Computed maximum gap near the Fermi level and defect formation energy of selected point defects in crystals that contain zinc

We calculated the maximum gap near the Fermi level and defect formation energy of 12 point defects in crystals that contain zinc with PBEsol in GPAW, and the table summarizes the results.

| crystal | crystal structure | defect | max. gap near the Fermi level (eV) | defect formation energy (eV) |
|---|---|---|---|---|
| HgZnTe2 | R3m | Zn vacancy, cell of 27 atoms | 0.263 | 1.88 |
| Zn3HgTe2Se2 | Pmm2 | Zn-on-Hg antisite, cell of 32 atoms | 0.401 | -0.66 |
| ZnCdTeSe | R3m | Se-on-Te antisite, cell of 28 atoms | 0.678 | -0.37 |
| Zn2CdSeS2 | P3m1 | O interstitial, cell of 25 atoms | 0.744 | -0.21 |
| Zn4Te2SeS | P-42m | S-on-Se antisite, cell of 32 atoms | 0.890 | -0.16 |
| Zn3Hg2SeS4 | R3m | S vacancy (site 2 of 4), cell of 29 atoms | 1.074 | 1.35 |
| ZnHgS2 | Cm | S vacancy (next to 3 Hg and 1 Zn), +0.5% biaxial strain in the (10-10) plane, cell of 31 atoms | 1.484 | 0.84 |
| MgZnSe2 | R3m | Se vacancy (next to 3 Mg and 1 Zn), cell of 27 atoms | 1.651 | 3.49 |
| ZnCd6S7 | R3 | S vacancy (site 1 of 3), cell of 27 atoms | 1.759 | 2.69 |
| HfZn2GeO6 | R3 | Ge-on-Zn antisite (site 1 of 2), cell of 40 atoms | 1.847 | 2.10 |
| Mg6ZnCdO8 | P4/mmm | Mg vacancy (site 1 of 3), cell of 31 atoms | 1.856 | 6.66 |
| MgZnO2 | Cm | O vacancy (next to 1 Mg and 3 Zn), +3% biaxial strain in the (11-20) plane, cell of 31 atoms | 1.997 | 4.32 |

Crystals with a higher defect formation energy mostly have a larger maximum gap near the Fermi level as well, though this is a tendency and not a strict rule. Compare the Zn vacancy in HgZnTe2 with the O interstitial in Zn2CdSeS2. Although the Zn vacancy in HgZnTe2 has the higher defect formation energy (1.88 eV versus -0.21 eV), its maximum gap near the Fermi level of 0.263 eV is smaller than the 0.744 eV of the O interstitial in Zn2CdSeS2.

All defects considered here are neutral. Their energies refer to exchange of atoms with the pure elements.